The table listed the band gap, onset of strong absorption and formation energy of 11 crystals that contain phosphorus, calculated with PBEsol in GPAW.

| crystal | structure | band gap (eV) | onset of absorption above 10 per μm (eV) | formation energy (eV/atom) |
|---|---|---|---|---|
| MgSiP2 | I-42d | 1.1 | 2.63 | -0.4184 |
| MgPbP2 | I-42d | 0.4 | 1.34 | -0.0935 |
| Ba3AsPS8 | P3m1 | 1.0 | 2.90 | -1.2104 |
| CaMg2PN | P4/mmm | 0.3 | 1.57 | -0.8670 |
| Ge2PN3 | P2_1 | 0.7 | 1.68 | 0.2400 |
| ZnSnP2 | I-42d | 0.8 | 1.81 | -0.1934 |
| Sc2In2P3F3 | C2 | 0.4 | 1.48 | -1.6827 |
| Ba3P2S8 | P-3m1 | 1.7 | 3.19 | -1.3121 |
| Al3B3SbP2N3 | P31m | 0.5 | 2.44 | -0.6040 |
| MgP4 | P2_1/c | 0.4 | 2.06 | -0.3269 |
| BaSrP2O6 | Cm | 1.1 | 1.58 | -2.4033 |

The crystals with the higher onset of strong absorption generally also had the larger band gap. The tendency did not hold for Al3B3SbP2N3 and BaSrP2O6. With a higher onset of strong absorption (2.44 eV against 1.58 eV), Al3B3SbP2N3 nevertheless had the smaller band gap of the two (0.5 eV against 1.1 eV). CaMg2PN and BaSrP2O6 had nearly the same onset of strong absorption, 1.57 eV and 1.58 eV, but clearly different values of band gap, 0.3 eV and 1.1 eV.